Below are the substitution energy and distance to the site's neighbours of 17 point defects in crystals that contain zinc. All values come from PBEsol calculations run in VASP.

\begin{tabular}{lrrrr}
\hline
crystal & crystal structure & defect & substitution energy (eV) & mean distance to neighbours (Å) \\
\hline
Cu2ZnSnS4 & I-42m & Y-doped, cell of 32 atoms & -2.8 & 2.566 \\
ZnCu2GeTe4 & I-42m & In-doped, cell of 32 atoms & -0.6 & 2.772 \\
Zn3Al2S6 & R3 & N-doped, cell of 33 atoms & 2.8 & 1.915 \\
Mg2ZnO3 & Immm & H-doped, cell of 30 atoms & 6.2 & 2.210 \\
InGaZnO4 & R3m & Sn-doped, cell of 28 atoms & 1.9 & 2.039 \\
Ba2ZnGe2O7 & P-42\_1m & Sb-doped, cell of 24 atoms & 2.5 & 1.982 \\
MgTaZnRe & F-43m & Mo-doped, cell of 32 atoms & 0.7 & 2.758 \\
Cu2ZnSnSe4 & I-4 & P-doped, cell of 32 atoms & 1.6 & 2.427 \\
Mg3Zn2O5 & I4/mmm & Bi-doped, cell of 50 atoms & 6.9 & 2.314 \\
CdZnS2 & R3m & Au-doped, cell of 28 atoms & 2.5 & 2.470 \\
ZnTe & zinc blende & As-doped, cell of 32 atoms & 1.0 & 2.397 \\
Zn4GeSnO8 & F-43m & Al-doped, cell of 28 atoms & -3.1 & 1.947 \\
ZnCd2HgTe4 & P3m1 & Sb-doped, cell of 32 atoms & 0.9 & 2.682 \\
ZnO & rock salt & Al-doped, cell of 32 atoms & -2.4 & 1.964 \\
ZnCd5Te5Se & P3m1 & Sb-doped, cell of 36 atoms & 1.5 & 2.736 \\
MgZnO2 & Pm & Sn-doped, cell of 24 atoms & 3.9 & 2.231 \\
Mg3ZnO4 & Pm-3m & Al-doped, cell of 64 atoms & -1.8 & 1.951 \\
\hline
\end{tabular}

Here the distance to the site's neighbours shows no consistent relation to the substitution energy. The mean distance to the site's neighbours is 2.080 Å for the 8 crystals that contain oxygen and 2.525 Å for the others. The distance to the site's neighbours is largest for In-doped ZnCu2GeTe4 (2.772 Å) and smallest for N-doped Zn3Al2S6 (1.915 Å). The defects are in the neutral charge state, and their energies are given for exchange of atoms with the pure elements.